Calculated values (PET-MAD-S 1.6, UPET 0.3.1) of the transverse speed of sound, mean nearest-neighbour distance and shear modulus for 9 crystals of space group P3m1 follow.

```
crystal	transverse speed of sound (km/s)	mean nearest-neighbour distance (Å)	shear modulus (GPa)
K3NaAu8	1.45	2.9864	22.48
Cd6TeSeS4	1.74	2.5727	15.37
AlGaIn4Sb6	2.04	2.7437	22.51
MgZn2BeTe4	2.10	2.5939	21.72
Al4SbAs3	3.03	2.4896	35.42
ScAlBiN3	3.42	2.2107	87.45
GaAlP2	3.90	2.3647	48.98
Ti2W3CN4	3.92	2.1442	181.66
Sc3AlGa2N6	3.92	1.9756	64.64
```

Averaged over the 3 crystals that contain nitrogen, the transverse speed of sound is 3.75 km/s. For the remaining crystals it is 2.38 km/s. Mean nearest-neighbour distance and transverse speed of sound tend to move in opposite directions in this table. Compare AlGaIn4Sb6 with Cd6TeSeS4: mean nearest-neighbour distance 2.7437 Å against 2.5727 Å, transverse speed of sound 2.04 km/s against 1.74 km/s. The mean nearest-neighbour distance of AlGaIn4Sb6 is larger, yet its transverse speed of sound is higher.